## Table: minimum direct gaps of crystals of three elements

This table covers 9 crystals of three elements. It shows minimum direct gaps. These were computed with TASK, using GPAW. The structures used here come from an earlier relaxation with r2SCAN. The mean atomic mass does not depend on the method. It follows from the formula.

| crystal | minimum direct gap (eV) | mean atomic mass (u) |
|---|---|---|
| HfSiO4 (P2_1/c) | 4.553 | 45.1 |
| MgHg3Se4 (Pm) | 0.809 | 117.7 |
| ZnSiN2 (Pna2_1) | 4.883 | 30.4 |
| LiTaO3 (R-3c) | 4.378 | 47.2 |
| CdPbS2 (I4/mcm) | 0.815 | 95.9 |
| Sc2Si2O7 (C2/m) | 5.888 | 23.5 |
| Cd4Te3Se (P-43m) | 1.805 | 113.9 |
| Ba2AgSb (Heusler) | 1.270 | 126.1 |
| MgSiP2 (I-42d) | 2.156 | 28.6 |

Mean atomic mass and minimum direct gap tend to move in opposite directions. Where the mean atomic mass is higher, the minimum direct gap is usually smaller. The tendency does not hold for HfSiO4 and MgSiP2. The mean atomic mass is 45.1 u for HfSiO4 and 28.6 u for MgSiP2. The minimum direct gap is 4.553 eV for HfSiO4 and 2.156 eV for MgSiP2, so larger for HfSiO4.